The table lists the density, estimated Vickers hardness and Poisson's ratio of 7 crystals of space group Imm2. All values were calculated with r2SCAN in VASP.

| crystal | density (g/cm³) | estimated Vickers hardness (GPa) | Poisson's ratio |
|---|---|---|---|
| In3AsP2 | 5.0 | 4.95 | 0.28 |
| Al2InSb3 | 4.7 | 4.36 | 0.26 |
| AlB2As3 | 4.6 | 12.81 | 0.20 |
| Ga3AsP2 | 4.6 | 8.13 | 0.24 |
| AlGa2As2P | 4.4 | 7.46 | 0.24 |
| Al3Sb2As | 4.1 | 5.43 | 0.26 |
| Si3C | 2.7 | 14.43 | 0.21 |

The estimated Vickers hardness generally decreases with increasing Poisson's ratio. This holds for most, though not necessarily all, of the crystals. An example against the trend is In3AsP2. Its Poisson's ratio of 0.28 exceeds the 0.26 of Al2InSb3. Its estimated Vickers hardness of 4.95 GPa is nonetheless higher than that of Al2InSb3, which is 4.36 GPa. Of all crystals listed, In3AsP2 has the highest Poisson's ratio (0.28). AlB2As3 has the lowest Poisson's ratio (0.20).